Outward shift of the neighbours and defect formation energy computed for a set of silicon vacancies

The table below lists the outward shift of the neighbours and defect formation energy of 9 silicon vacancies, all calculated with PBEsol in GPAW.

| crystal | crystal structure | defect | mean outward shift of neighbours (Å) | defect formation energy (eV) |
|---|---|---|---|---|
| TiSi4C5 | P3m1 | Si vacancy (site 1 of 4), cell of 39 atoms | 0.3 | 5.08 |
| Si3Ge3N8 | Pm | Si vacancy (site 1 of 3), cell of 27 atoms | 0.0 | 11.73 |
| ScNbSi2Te8 | Cm | Si vacancy (next to 1 Sc and 3 Te), cell of 35 atoms | 0.0 | 0.65 |
| W2MoSi3Ge3 | Cm | Si vacancy (next to 3 Ge, 2 Mo, 2 Si and 3 W), cell of 26 atoms | 0.0 | 2.51 |
| W3MoSi7Ge | Pmm2 | Si vacancy (site 4 of 5), cell of 23 atoms | 0.0 | 2.93 |
| Si3Ge4Sn | P3m1 | Si vacancy (site 1 of 3), cell of 31 atoms | −0.1 | 2.72 |
| Si4Ge3Sn | P3m1 | Si vacancy (next to 3 Ge and 1 Si), cell of 31 atoms | −0.2 | 2.43 |
| SiGe | Cm | Si vacancy (site 3 of 5), cell of 29 atoms | −0.3 | 2.85 |
| Si9Ge | Cm | Si vacancy (site 9 of 9), cell of 29 atoms | −0.3 | 3.15 |

No crystal in the table has a defect formation energy above that of the Si vacancy in Si3Ge3N8 (11.73 eV) or below that of the Si vacancy in ScNbSi2Te8 (0.65 eV). Plotting the defect formation energy against the outward shift of the neighbours for this set gives no clear pattern.

The defect energies refer to neutral defects, with atoms exchanged with the pure elements.